A table of change in volume per atom, distance to the site's neighbours, substitution energy and density of states near the Fermi level for scandium-doped crystals that contain nitrogen

Here we look at 6 scandium-doped crystals that contain nitrogen. For each one, the table gives the change in volume per atom, distance to the site's neighbours, substitution energy and density of states near the Fermi level as calculated with PBEsol using VASP 6.6.1.

```json
[
  {"crystal": "Zr2CN", "crystal structure": "P4/mmm", "defect": "Sc-doped, cell of 32 atoms", "change in volume (%)": -0.242, "mean distance to neighbours (Å)": 2.31, "substitution energy (eV)": -0.076, "DOS within 0.4 eV of the Fermi level (states/eV per atom)": 0.221},
  {"crystal": "ZrHfN2", "crystal structure": "P-6m2", "defect": "Sc-doped, cell of 36 atoms", "change in volume (%)": -0.295, "mean distance to neighbours (Å)": 2.28, "substitution energy (eV)": -0.110, "DOS within 0.4 eV of the Fermi level (states/eV per atom)": 0.247},
  {"crystal": "Zr3CN2", "crystal structure": "P-3m1", "defect": "Sc-doped, cell of 24 atoms", "change in volume (%)": -0.409, "mean distance to neighbours (Å)": 2.27, "substitution energy (eV)": -0.427, "DOS within 0.4 eV of the Fermi level (states/eV per atom)": 0.263},
  {"crystal": "Zr2Hf2CN3", "crystal structure": "R3m", "defect": "Sc-doped, cell of 32 atoms", "change in volume (%)": -0.291, "mean distance to neighbours (Å)": 2.29, "substitution energy (eV)": -0.041, "DOS within 0.4 eV of the Fermi level (states/eV per atom)": 0.272},
  {"crystal": "HfTiN2", "crystal structure": "P4/mmm", "defect": "Sc-doped, cell of 32 atoms", "change in volume (%)": 0.818, "mean distance to neighbours (Å)": 2.22, "substitution energy (eV)": -0.822, "DOS within 0.4 eV of the Fermi level (states/eV per atom)": 0.366},
  {"crystal": "ZrNb2CN2", "crystal structure": "Immm", "defect": "Sc-doped, cell of 30 atoms", "change in volume (%)": -0.487, "mean distance to neighbours (Å)": 2.23, "substitution energy (eV)": -0.469, "DOS within 0.4 eV of the Fermi level (states/eV per atom)": 0.387}
]
```

One trend stands out: when the substitution energy is higher, the distance to the site's neighbours is in most cases larger too. Looking closely, Sc-doped Zr2Hf2CN3 and Sc-doped Zr2CN do not fit the pattern. The substitution energy is -0.041 eV for Sc-doped Zr2Hf2CN3 and -0.076 eV for Sc-doped Zr2CN, while the distance to the site's neighbours is 2.29 Å for Sc-doped Zr2Hf2CN3 and 2.31 Å for Sc-doped Zr2CN, so the distance to the site's neighbours of Sc-doped Zr2Hf2CN3 is smaller. The highest substitution energy belongs to Sc-doped Zr2Hf2CN3, at -0.041 eV. At the other end sits Sc-doped HfTiN2, whose substitution energy of -0.822 eV is the lowest in the table. All defects here are neutral. Their energies refer to atoms exchanged with the pure elements.